### Bulk modulus and elastic constant C33 across crystals of space group R3m

Here are 13 crystals of space group R3m. We calculated their bulk modulus and elastic constant C33 with PBEsol, using VASP 6.6.1.

| crystal | bulk modulus (GPa) | C33 (GPa) |
|---|---|---|
| TiSiC2 | 189.02 | 372.0 |
| AlBAs2 | 90.34 | 227.9 |
| B2PN | 222.18 | 614.4 |
| Ga2Cd3O6 | 133.98 | 259.6 |
| TiWN | 273.47 | 461.7 |
| MgSnN2 | 122.43 | 230.5 |
| ScAlO3 | 205.72 | 306.6 |
| ZnCdSeS | 60.61 | 116.0 |
| InBSbN | 96.07 | 213.0 |
| MgGeN2 | 139.49 | 304.6 |
| Li2Mg2CO | 77.68 | 121.4 |
| Zn2PI | 32.00 | 32.4 |
| MgSiN2 | 159.33 | 353.8 |

For the bulk modulus, the two ends are TiWN at 273.47 GPa and Zn2PI at 32.00 GPa. Now compare the elastic constant C33 with the bulk modulus. A higher elastic constant C33 mostly comes with a higher bulk modulus. The trend isn't perfect. Compare TiSiC2 with ScAlO3. Elastic constant C33: 372.0 GPa and 306.6 GPa. Bulk modulus: 189.02 GPa and 205.72 GPa. So TiSiC2 has the higher elastic constant C33, but its bulk modulus is lower. Here's a series where just one element moves down its group: MgSiN2 159.33 GPa, MgGeN2 139.49 GPa, MgSnN2 122.43 GPa. Each step lowers the bulk modulus.